This table contains calculated values of bulk modulus, shear modulus, Debye temperature and longitudinal speed of sound for 13 crystals that contain bromine. The calculations used r2SCAN and were carried out in GPAW 26.7.0.

| crystal | structure | bulk modulus (GPa) | shear modulus (GPa) | elastic Debye temperature (K) | longitudinal speed of sound (km/s) |
|---|---|---|---|---|---|
| CsBr | rock salt | 12 | 5 | 110.68 | 2.30 |
| Cs2IBr | Heusler | 13 | 7 | 115.09 | 2.26 |
| K2IBr | P4/mmm | 14 | 8 | 155.45 | 2.88 |
| Cs2AgBiBr6 | Fm-3m | 25 | 10 | 142.22 | 2.80 |
| Mg4AsBr3Cl2 | P-62m | 35 | 12 | 225.53 | 4.11 |
| CuBr | rock salt | 59 | 14 | 190.70 | 3.56 |
| CsCdBr3 | cubic perovskite | 29 | 14 | 178.13 | 3.20 |
| Na3LiBr4 | Pm-3m | 24 | 15 | 239.31 | 3.65 |
| CsGeBr3 | cubic perovskite | 26 | 15 | 191.00 | 3.27 |
| LiBr | NiAs type | 28 | 17 | 265.02 | 3.82 |
| Li4Br3Cl | Pm-3m | 30 | 20 | 306.25 | 4.22 |
| HfTiBr6 | Fm-3m | 34 | 20 | 222.90 | 3.89 |
| Li2BrCl | P4/mmm | 32 | 21 | 338.42 | 4.58 |

The highest Debye temperature in the table belongs to Li2BrCl (338.42 K), the lowest to CsBr (110.68 K). On the whole, longitudinal speed of sound follows Debye temperature. Entries with a higher Debye temperature mostly show a higher longitudinal speed of sound. The tendency does not hold for Na3LiBr4 compared with HfTiBr6. Although the Debye temperature of Na3LiBr4 is higher (239.31 K against 222.90 K), its longitudinal speed of sound, 3.65 km/s, is lower than the 3.89 km/s of HfTiBr6. Another exception occurs for LiBr relative to Mg4AsBr3Cl2. Debye temperature: 265.02 K for LiBr, 225.53 K for Mg4AsBr3Cl2, so the Debye temperature of LiBr is higher. Longitudinal speed of sound: 3.82 km/s for LiBr, 4.11 km/s for Mg4AsBr3Cl2, so the longitudinal speed of sound of LiBr is lower. Of the crystals in the table, 4 contain lithium. Their mean Debye temperature is 287.25 K, compared with 170.19 K for the others.